Minimum direct gaps calculated for crystals that contain cadmium

The following table gives the minimum direct gaps of 9 crystals that contain cadmium, as calculated in VASP 6.6.1 with TPSS. The crystal structures had been relaxed with PBEsol before these calculations were run. The mean atomic mass column follows from the chemical formula and does not depend on the calculations. Calculations of this kind do not show whether all of these crystals can be made, and some of them exist only on paper.

| crystal | minimum direct gap (eV) | mean atomic mass (u) |
|---|---|---|
| Ba2CdHgSe4 (Pmn2_1) | 1.144 | 112.94 |
| MgCd2S3 (P3m1) | 1.808 | 57.55 |
| Mg5Cd3S8 (Cmm2) | 2.553 | 44.70 |
| Zn3CdS4 (P-43m) | 2.026 | 54.60 |
| RbYCdN2 (P-4m2) | 1.312 | 62.96 |
| Cd3PbSe2S2 (Cm) | 1.481 | 95.81 |
| KYCdN2 (P-4m2) | 1.320 | 53.69 |
| La2TiCdO6 (Fm-3m) | 2.457 | 53.41 |
| CsYCdN2 (P-4m2) | 1.449 | 72.45 |

The minimum direct gap and the mean atomic mass mostly move in opposite directions. A crystal with a larger minimum direct gap usually has a lower mean atomic mass. Comparing MgCd2S3 with KYCdN2 shows an exception. The minimum direct gap of MgCd2S3 is larger (1.808 eV against 1.320 eV), while its mean atomic mass is higher (57.55 u against 53.69 u). In the comparison of Cd3PbSe2S2 with RbYCdN2, the tendency is broken as well. The minimum direct gap is 1.481 eV for Cd3PbSe2S2 and 1.312 eV for RbYCdN2, so Cd3PbSe2S2 has the larger minimum direct gap. The mean atomic mass of Cd3PbSe2S2 is still higher, with 95.81 u against 62.96 u. The series KYCdN2 1.320 eV, RbYCdN2 1.312 eV, CsYCdN2 1.449 eV replaces one element by the next one down its group. The minimum direct gap does not change in a single direction along it.